## Table of defect formation energy and maximum gap near the Fermi level for oxygen vacancies in crystals that contain oxygen

The defect formation energy and maximum gap near the Fermi level of 12 oxygen vacancies in crystals that contain oxygen were calculated with r2SCAN, using VASP, and are collected in the table.

```
crystal,crystal structure,defect,defect formation energy (eV),max. gap near the Fermi level (eV)
MgZn3Cd2O6,Cm,"O vacancy (site 1 of 6), cell of 35 atoms",2.5,1.8
LaYNb2O8,C2,"O vacancy (site 3 of 4), cell of 23 atoms",6.4,2.9
WMoO6,Pc,"O vacancy (site 1 of 6), cell of 31 atoms",4.4,1.3
Mg4Zn3O7,C2/m,"O vacancy (site 4 of 4), cell of 55 atoms",5.8,2.5
Ta2O5,Cm,"O vacancy (site 11 of 11), cell of 41 atoms",0.6,1.8
AlInO3,R3c,"O vacancy, cell of 39 atoms",5.3,2.1
Al3GaO6,Cm,"O vacancy (site 2 of 6), cell of 29 atoms",6.5,3.6
Al2Ga2SnO8,C2/m,"O vacancy (site 3 of 4), cell of 38 atoms",6.4,2.4
Ba3MgTaNbO9,P3m1,"O vacancy (next to 1 Mg and 1 Ta), cell of 29 atoms",6.9,2.6
Mg4ZnCdO6,Cm,"O vacancy (next to 1 Cd and 3 Mg), cell of 35 atoms",4.9,2.2
TaInO4,P2/c,"O vacancy (next to 1 In and 2 Ta), cell of 23 atoms",4.9,2.5
ScBiSO2,P-6m2,"O vacancy (4-fold site), cell of 29 atoms",3.7,1.0
```

Crystals with a higher defect formation energy mostly have a larger maximum gap near the Fermi level as well. Compare the O vacancy in ScBiSO2 with the O vacancy in Ta2O5: the defect formation energy is 3.7 eV and 0.6 eV respectively, so the O vacancy in ScBiSO2 has the higher defect formation energy, yet its maximum gap near the Fermi level is smaller (1.0 eV against 1.8 eV). Crystals that contain aluminium (3 of them) have an average maximum gap near the Fermi level of 2.7 eV, and the others one of 2.1 eV. Compare the O vacancy in Al3GaO6 and the O vacancy in Al2Ga2SnO8: the defect formation energy is 6.5 eV and 6.4 eV, practically the same, but the maximum gap near the Fermi level is 3.6 eV and 2.4 eV.

All defects are taken as neutral, with energies referred to the pure elements for the atoms exchanged.